Table of density of states near the Fermi level and surface energy for films that contain palladium

Calculated values (PBEsol, VASP 6.6.1) of the density of states near the Fermi level and surface energy for 20 films that contain palladium follow.

\begin{tabular}{lrrrr}
\hline
crystal & crystal structure & film & DOS within 0.2 eV of the Fermi level (states/eV per atom) & surface energy (J/m²) \\
\hline
PdTe2(11-20) & CdI2 type & 6.1 Å & 0.383 & 0.7 \\
PdTeSe(11-20) & P3m1 & 5.9 Å & 0.300 & 0.7 \\
PdPtSn8(100) & C222 & 9.6 Å & 0.432 & 0.9 \\
Pd2As(10-10) & P-62m & 17.3 Å & 0.468 & 1.0 \\
Mg2ZnPd(110) & P4/mmm & 9.1 Å & 0.398 & 1.1 \\
Ca2Pd2Ge(100) & Fdd2 & 9.9 Å & 0.657 & 1.2 \\
PdRuSi4(11-20) & R-3m & 4.0 Å & 0.302 & 1.3 \\
YNbPd(110) & I4mm & 4.6 Å & 1.125 & 1.3 \\
NiPdGe2(010) & P2\_1/m & 5.3 Å & 0.438 & 1.4 \\
Pd3B(001) & Pnma & 4.8 Å & 0.370 & 1.6 \\
Ti2Pd3(001) & Cmcm & 6.8 Å & 0.973 & 1.8 \\
NiPdGe(100) & P4/nmm & 9.0 Å & 0.331 & 1.8 \\
PdSi(100) & Pnma & 5.5 Å & 0.525 & 1.8 \\
CoPd(110) & Pmmm & 4.2 Å & 1.004 & 1.9 \\
CuPd3(100) & I4/mmm & 3.8 Å & 1.678 & 1.9 \\
CoNi2Pd2(110) & I4mm & 3.7 Å & 1.522 & 2.2 \\
Co2NiPd(11-20) & R-3m & 6.4 Å & 1.326 & 2.3 \\
PdRh(110) & P4/mmm & 11.5 Å & 1.860 & 2.3 \\
FeNi2Pd(100) & I4/mmm & 5.4 Å & 1.132 & 2.4 \\
PdIr(11-20) & R-3m & 5.4 Å & 1.615 & 2.6 \\
\hline
\end{tabular}

Density of states near the Fermi level and surface energy tend to rise together in this table. Compare Pd2As(10-10) with NiPdGe(100): density of states near the Fermi level 0.468 states/eV per atom against 0.331 states/eV per atom, surface energy 1.0 J/m² against 1.8 J/m². The density of states near the Fermi level of Pd2As(10-10) is higher, yet its surface energy is lower.

The trend fails for PdPtSn8(100) and PdRuSi4(11-20) as well: although PdPtSn8(100) has the higher density of states near the Fermi level of the two (0.432 states/eV per atom, compared with 0.302 states/eV per atom for PdRuSi4(11-20)), its surface energy of 0.9 J/m² is lower than the 1.3 J/m² of PdRuSi4(11-20). Compare YNbPd(110) and FeNi2Pd(100): density of states near the Fermi level 1.125 states/eV per atom and 1.132 states/eV per atom, surface energy 1.3 J/m² and 2.4 J/m². Similar in one, clearly apart in the other. The mean density of states near the Fermi level is 1.284 states/eV per atom among the 3 crystals that contain cobalt and 0.764 states/eV per atom among the rest. Of all entries, PdRh(110) has the highest density of states near the Fermi level, at 1.860 states/eV per atom, and PdTeSe(11-20) the lowest, at 0.300 states/eV per atom.